**Crystals of space group P4/mmm that contain tungsten, calculated densities of states near the Fermi level**

We calculated the densities of states near the Fermi level of 9 crystals of space group P4/mmm that contain tungsten with PBE, using FLEUR. The results are collected in the table. Before these calculations, all structures had already been relaxed with PBEsol. Unlike the other columns, the mean atomic mass followed directly from the formula.

```
crystal   DOS within 0.2 eV of the Fermi level (states/eV per atom)  mean atomic mass (u)
NbAl6W                                                          0.4                    55
Ta3Pt5W2                                                        0.7                   189
Al5PtW2                                                         0.5                    87
TaW2Mo                                                          0.4                   161
TiWN2                                                           0.5                    65
Ti2Ru3W                                                         0.6                    97
PtRuW6                                                          0.9                   175
NbWSi4                                                          0.2                    65
Al5RuW2                                                         0.6                    75
```

The density of states near the Fermi level ranged from 0.2 states/eV per atom for NbWSi4 to 0.9 states/eV per atom for PtRuW6. In most cases, the crystals with the higher mean atomic mass also showed the higher density of states near the Fermi level. TaW2Mo and Al5RuW2 went against the tendency. The mean atomic mass was higher for TaW2Mo (161 u) than for Al5RuW2 (75 u), while the density of states near the Fermi level of TaW2Mo (0.4 states/eV per atom) was lower than that of Al5RuW2 (0.6 states/eV per atom). The 3 crystals that contain ruthenium had a mean density of states near the Fermi level of 0.7 states/eV per atom, the others one of 0.5 states/eV per atom.